Calculated values of maximum zone-centre phonon frequency without LO shift and mean nearest-neighbour distance across crystals of space group Cm that contain nitrogen

Below we give the maximum zone-centre phonon frequency without LO shift and mean nearest-neighbour distance for 14 crystals of space group Cm that contain nitrogen, as calculated with PET-OMat-S in UPET. The mean atomic mass column reflects the composition only and is not a result of the calculations.

```
crystal,"max. phonon at Γ, no LO shift (cm⁻¹)",mean atomic mass (u),mean nearest-neighbour distance (Å)
Sc2Al3BN6,966.6,22,1.829
ScAl2GaN4,695.6,28,1.935
Ta3SbN4O4,939.5,65,1.954
Al2GaIn3N6,683.3,46,1.977
HfGeSn2N4,750.9,68,1.999
Al2PN,664.7,25,2.029
YSc2Al3N6,719.0,29,2.097
YScAlN3,679.2,34,2.138
YScGaN3,631.5,41,2.154
Nb3VC2N2,641.2,48,2.167
W3Mo2N5,566.9,81,2.168
GaInAsN,509.9,68,2.189
YScInN3,585.3,48,2.301
Zr2Hf3C4N,642.5,78,2.306
```

A larger mean nearest-neighbour distance mostly goes with a lower maximum zone-centre phonon frequency without LO shift in this set. One exception is Zr2Hf3C4N: its mean nearest-neighbour distance is larger than that of W3Mo2N5 (2.306 Å against 2.168 Å), yet its maximum zone-centre phonon frequency without LO shift is higher (642.5 cm⁻¹ against 566.9 cm⁻¹). We split the table into the 3 crystals that contain indium and the others. Their mean maximum zone-centre phonon frequency without LO shift is 592.8 cm⁻¹ and 718.0 cm⁻¹, respectively. With 966.6 cm⁻¹, Sc2Al3BN6 reaches the highest maximum zone-centre phonon frequency without LO shift of the set. GaInAsN marks the other end with 509.9 cm⁻¹.